Calculated density, lattice parameter b, lattice parameter a and formation energy for crystals of space group Pmn2_1 that contain germanium

We calculated the density, lattice parameter b, lattice parameter a and formation energy of 10 crystals of space group Pmn2_1 that contain germanium with PBE in SIESTA, and the table collects the results.

```
crystal,density (g/cm³),b (Å),a (Å),formation energy (eV/atom)
NiIrSiGe,10.16,5.38,3.5432,-0.45
CoNiGe2,8.03,5.43,3.3510,-0.21
PdPtGe2,10.93,5.86,3.6996,-0.44
NiPdSiGe,7.57,5.65,3.3958,-0.37
PdPtSiGe,10.34,5.81,3.5884,-0.51
CoPdSiGe,7.75,5.59,3.2905,-0.33
NiIrGe2,10.85,5.43,3.6451,-0.27
CoPdGe2,8.56,5.67,3.4034,-0.22
CoAgGe2,7.58,6.78,2.9622,0.12
PdRuGe2,9.22,5.84,3.2613,-0.30
```

The lattice parameter a and the density tend to rise together: a larger lattice parameter a usually means a higher density. NiPdSiGe and PdRuGe2 go against this tendency: NiPdSiGe has the larger lattice parameter a (3.3958 Å against 3.2613 Å), yet its density, 7.57 g/cm³, is lower than that of PdRuGe2, 9.22 g/cm³.